Minimum direct gaps for a set of crystals of space group C2/m

For 9 crystals of space group C2/m, minimum direct gaps were calculated with Quantum ESPRESSO 7.5 at the WC level, and the results are collected below. As input, the calculations used structures previously relaxed with r2SCAN. Mean atomic masses were taken from the formulas, not from the calculations.

| crystal | mean atomic mass (u) | minimum direct gap (eV) |
|---|---|---|
| C | 12 | 4.286 |
| Si | 28 | 0.435 |
| V2ZnO6 | 29 | 2.242 |
| Mg2TaN3 | 45 | 1.476 |
| Cd2HgC3N6 | 45 | 1.398 |
| TaNbO5 | 51 | 1.837 |
| HfMoN2O2 | 56 | 1.008 |
| GaInS3 | 56 | 0.658 |
| Rb12IBr10Cl | 83 | 3.664 |

Across these crystals, mean atomic mass does not follow minimum direct gap in any obvious way. For minimum direct gap, the range runs from 0.435 eV for Si up to 4.286 eV for C.